Calculated surface energy and mean nearest-neighbour distance of films that contain iodine

Calculations with PBEsol in Quantum ESPRESSO 7.5 gave the surface energy and mean nearest-neighbour distance of the 10 films that contain iodine in this table.

| crystal | crystal structure | film | surface energy (J/m²) | mean nearest-neighbour distance (Å) |
|---|---|---|---|---|
| KMgNiIO6(11-20) | P312 | 5.2 Å | 0.597 | 1.95 |
| PtI2(010) | P2_1/c | 17.0 Å | 0.451 | 2.58 |
| Sr2IN(11-20) | R-3m | 5.9 Å | 0.643 | 2.67 |
| Y3Si2I(11-20) | P-3m1 | 4.1 Å | 1.091 | 2.74 |
| BaIF(100) | P4/nmm | 11.5 Å | 0.366 | 2.88 |
| BaSrPI(11-20) | R3m | 9.2 Å | 0.602 | 3.03 |
| Cs2IF(100) | P4/mbm | 17.4 Å | 0.129 | 3.07 |
| NaI(110) | rock salt | 11.3 Å | 0.230 | 3.13 |
| Rb2ICl(110) | P4/mmm | 11.7 Å | 0.137 | 3.42 |
| CsI(001) | rock salt | 15.3 Å | 0.077 | 3.78 |

CsI(001) has the largest mean nearest-neighbour distance in the table, 3.78 Å. KMgNiIO6(11-20) has the smallest mean nearest-neighbour distance, 1.95 Å. Where the mean nearest-neighbour distance is larger, the surface energy tends to be lower. The tendency does not hold for Y3Si2I(11-20) against KMgNiIO6(11-20). With a mean nearest-neighbour distance of 2.74 Å against 1.95 Å, Y3Si2I(11-20) still has a surface energy of 1.091 J/m², which is higher than the 0.597 J/m² of KMgNiIO6(11-20). The mean nearest-neighbour distance of BaSrPI(11-20), 3.03 Å, is close to that of Cs2IF(100), 3.07 Å. The surface energy is not: 0.602 J/m² for BaSrPI(11-20), 0.129 J/m² for Cs2IF(100).